Here we look at 11 crystals that contain germanium. The table shows their minimum optical phonon frequency, minimum direct gap and mean nearest-neighbour distance. We calculated these values with LDA, using SIESTA.

```
crystal,structure,min. optical phonon at Γ (cm⁻¹),minimum direct gap (eV),mean nearest-neighbour distance (Å)
ZrPtGe,half-Heusler,184.00,1.9,2.6422
MgZnGe2O6,R3,150.49,3.1,1.8978
GeSb2O6,P-31m,95.13,1.7,2.0613
SiGe2,I-4m2,79.43,0.5,2.4072
CdGeP2,I-42d,62.12,0.9,2.3794
GeSnO4,Cmmm,57.97,0.7,1.9285
SiGe7,Amm2,56.39,0.2,2.4244
Cu2HgGeS4,I-42m,45.21,0.2,2.2927
GeSb2Te3Se,R3m,42.86,0.3,2.9175
GeSnTe2,R-3m,-45.55,0.2,3.0162
GePN3,Amm2,-108.68,0.8,1.6867
```

Which crystal has the highest minimum optical phonon frequency? The answer is ZrPtGe, with 184.00 cm⁻¹. The lowest minimum optical phonon frequency is found for GePN3, with -108.68 cm⁻¹. The minimum direct gap and the minimum optical phonon frequency tend to move together. Where the minimum direct gap is larger, the minimum optical phonon frequency is usually higher too. A few crystals may not follow this. Not every crystal follows this trend. Compare GePN3 with SiGe7. GePN3 has the larger minimum direct gap of the two, 0.8 eV against 0.2 eV. Yet its minimum optical phonon frequency is lower, -108.68 cm⁻¹ against 56.39 cm⁻¹. Here is a simple rule for reading this table. Each negative frequency is really an imaginary one. Imaginary frequencies tell us that the structure is unstable in this form.